The table lists 6 crystals of space group I-42d that contain tellurium. For each, it gives the shear modulus, lattice parameter a and elastic constant C33. All values were calculated with r2SCAN in GPAW.

\begin{tabular}{lrrr}
\hline
crystal & shear modulus (GPa) & a (Å) & C33 (GPa) \\
\hline
GaAuTe2 & 21.4 & 6.256 & 70 \\
AlAuTe2 & 20.8 & 6.262 & 72 \\
ZnCdTe2 & 19.4 & 6.335 & 60 \\
GaAgTe2 & 18.2 & 6.349 & 60 \\
AgInTe2 & 14.3 & 6.505 & 53 \\
NaAlTe2 & 7.9 & 7.149 & 21 \\
\hline
\end{tabular}

The top value of the lattice parameter a belongs to NaAlTe2: 7.149 Å. The bottom value belongs to GaAuTe2: 6.256 Å. Sort the crystals by lattice parameter a. Then sort them by shear modulus. The second order is the exact reverse of the first.